### Maximum zone-centre phonon frequency without LO shift and volume per atom for a set of crystals that contain molybdenum

Here we look at 10 crystals that contain molybdenum. Their maximum zone-centre phonon frequency without LO shift and volume per atom were calculated in the chgnet package with CHGNet 0.3.0, and the table below shows the results.

| crystal | structure | max. phonon at Γ, no LO shift (cm⁻¹) | volume per atom (Å³) |
|---|---|---|---|
| VMoN2 | P-3m1 | 488.03 | 9.4 |
| ReMoN2O2 | Pc | 659.54 | 10.7 |
| Ga2MoO6 | P4_2/mnm | 737.42 | 10.8 |
| HfTi2MoO8 | Cmmm | 702.39 | 11.6 |
| Nb3MoO6 | R3 | 689.12 | 12.0 |
| Gd2MoSiO8 | I-4 | 843.09 | 12.4 |
| CrMoO6 | P4/mmm | 706.92 | 13.3 |
| MoTe3O12 | Pmm2 | 879.09 | 14.2 |
| Ta2MoO8 | Cmm2 | 859.95 | 14.3 |
| W3MoO12 | Pmm2 | 1022.60 | 14.5 |

The volume per atom ranges from 9.4 Å³ for VMoN2 up to 14.5 Å³ for W3MoO12. If you plot the maximum zone-centre phonon frequency without LO shift against the volume per atom, most points follow a rising trend, so a larger volume per atom usually means a higher maximum zone-centre phonon frequency without LO shift. You can see an exception in Nb3MoO6 and Ga2MoO6: Nb3MoO6 has the larger volume per atom of the two, 12.0 Å³ compared with 10.8 Å³, and still its maximum zone-centre phonon frequency without LO shift (689.12 cm⁻¹) is lower than that of Ga2MoO6 (737.42 cm⁻¹).